# Calculated mean nearest-neighbour distance and transverse speed of sound of crystals of space group I-4m2 that contain nitrogen

We look at 7 crystals of space group I-4m2 that contain nitrogen. The table gives their mean nearest-neighbour distance and transverse speed of sound. The values were calculated in VASP 6.6.1 with PBE.

| crystal | mean nearest-neighbour distance (Å) | transverse speed of sound (km/s) |
|---|---|---|
| YSc2InN4 | 2.2637 | 4.5 |
| Al3As2N | 2.2322 | 3.6 |
| Al3P2N | 2.1777 | 4.7 |
| AlIn2N3 | 2.0562 | 3.4 |
| AlGa2N3 | 1.9375 | 4.6 |
| AlB2PN2 | 1.7784 | 7.2 |
| B3PN2 | 1.6793 | 8.7 |

The transverse speed of sound and the mean nearest-neighbour distance mostly move in opposite ways. A crystal with a higher transverse speed of sound usually has a smaller mean nearest-neighbour distance. Not every pair follows the trend. Take YSc2InN4 and AlIn2N3, with a transverse speed of sound of 4.5 km/s and 3.4 km/s. The mean nearest-neighbour distance values are 2.2637 Å and 2.0562 Å. So the mean nearest-neighbour distance of YSc2InN4 is larger, against the trend. 3 crystals in the table contain phosphorus. Their mean transverse speed of sound is 6.9 km/s. The other crystals have a mean transverse speed of sound of 4.0 km/s. B3PN2 has the highest transverse speed of sound in the table, 8.7 km/s. The lowest transverse speed of sound belongs to AlIn2N3, with 3.4 km/s.